### Computed band gap, lattice parameter a and density of crystals of space group I4/mcm that contain iodine

For 6 crystals of space group I4/mcm that contain iodine, the band gap, lattice parameter a and density given here were computed at the r2SCAN level using VASP 6.6.1.

```
crystal  band gap (eV)   a (Å)  density (g/cm³)
KIF4               3.4  6.3082            3.560
CuAgI2             0.5  7.6971            6.509
AgAuI2             0.0  7.8681            8.235
InAgI2             1.1  8.4107            5.833
TlAgI2             1.9  8.4135            6.839
KSn2I5             1.7  8.9997            4.712
```

A larger band gap usually goes with a lower density in this table. A case that does not fit is the comparison of TlAgI2 (band gap 1.9 eV, density 6.839 g/cm³) with InAgI2 (band gap 1.1 eV, density 5.833 g/cm³), where the larger band gap is accompanied by a higher density. Of all entries, AgAuI2 shows the highest density (8.235 g/cm³). At the other end stands KIF4, with 3.560 g/cm³.